### Crystals of space group Pnma that contain iridium: mean nearest-neighbour distance, lattice parameter c, density and lattice parameter b

Below are mean nearest-neighbour distance, lattice parameter c, density and lattice parameter b of 8 crystals of space group Pnma that contain iridium, all computed with PET-OMAD-S in UPET.

| crystal | mean nearest-neighbour distance (Å) | c (Å) | density (g/cm³) | b (Å) |
|---|---|---|---|---|
| AlIr | 2.522 | 6.53 | 12.6 | 2.915 |
| NbIrGe | 2.527 | 7.39 | 12.9 | 3.879 |
| ZrIrSi | 2.554 | 7.37 | 10.9 | 3.946 |
| NbIrSi | 2.485 | 7.26 | 11.8 | 3.783 |
| IrSi | 2.408 | 6.29 | 13.1 | 3.206 |
| GaIr | 2.535 | 5.41 | 14.7 | 4.073 |
| TaIrSi | 2.477 | 7.26 | 15.3 | 3.770 |
| IrGe | 2.480 | 6.23 | 14.3 | 3.549 |

The lattice parameter b is largest for GaIr, at 4.073 Å, and smallest for AlIr, at 2.915 Å. A larger lattice parameter b tends to go with a larger mean nearest-neighbour distance. Against this tendency, the lattice parameter b of TaIrSi exceeds that of AlIr (3.770 Å against 2.915 Å), while its mean nearest-neighbour distance is smaller: 2.477 Å against 2.522 Å.